Films that contain titanium and their calculated surface energy and mean nearest-neighbour distance

The surface energy and mean nearest-neighbour distance of 9 films that contain titanium were calculated with MACE-MPA-0, using MACE 0.3.16, and are collected in the table.

```
crystal,crystal structure,film,surface energy (J/m²),mean nearest-neighbour distance (Å)
TiNbO4(100),Imm2,7.8 Å,0.4,1.868
Ti2O3(10-11),R-3c,4.2 Å,1.2,1.880
TiSnO4(010),Cmmm,13.4 Å,0.7,1.985
ZrTiPb2O6(010),Amm2,8.0 Å,0.6,2.042
TiN(110),rock salt,13.4 Å,2.6,2.077
Ti2NbCN2(010),Imm2,6.4 Å,1.5,2.089
TiSi(001),Pnma,7.5 Å,2.3,2.448
TiNbP2(100),Imm2,9.9 Å,2.3,2.459
HfTiSi2(100),Pmn2_1,5.5 Å,1.9,2.498
```

- For the majority of entries, a higher surface energy is accompanied by a larger mean nearest-neighbour distance.
- Comparing TiN(110) with HfTiSi2(100) gives a counterexample. The surface energy of TiN(110) (2.6 J/m²) exceeds that of HfTiSi2(100) (1.9 J/m²), while the mean nearest-neighbour distance of TiN(110) (2.077 Å) is smaller than that of HfTiSi2(100) (2.498 Å).
- Among the entries, the largest mean nearest-neighbour distance belongs to HfTiSi2(100), at 2.498 Å, and the smallest to TiNbO4(100), at 1.868 Å.